## Computed elastic constant C33 and elastic constant C44 for crystals of space group P4/mmm

Calculated values of the elastic constant C33 and elastic constant C44 are reported here for 14 crystals of space group P4/mmm. All calculations used PBEsol as implemented in Quantum ESPRESSO.

```
crystal    C33 (GPa)  C44 (GPa)
TaCo2Ru       414.15     191.96
TiWC2         807.37     191.90
CuIr2         212.66     159.97
NiPd          262.48     124.34
ZnNiCu2       235.62     107.92
Sr2ZrTiO6     340.09      89.74
Ti2AlRu       179.71      76.56
Ca2ZrTiO6     352.41      76.14
Mg2ZrTiO6     346.12      55.07
AgAu          176.75      48.75
YScP2         228.32      46.44
Ca2SO         164.43      44.74
CaHfSO2       196.35      37.05
GeSnSe2       163.70      23.02
```

The table shows a tendency for elastic constant C33 and elastic constant C44 to increase together: where the elastic constant C33 is higher, the elastic constant C44 is mostly higher. Ca2ZrTiO6 and CuIr2 run against this tendency. The elastic constant C33 of Ca2ZrTiO6 is higher (352.41 GPa against 212.66 GPa), yet its elastic constant C44 is lower (76.14 GPa against 159.97 GPa).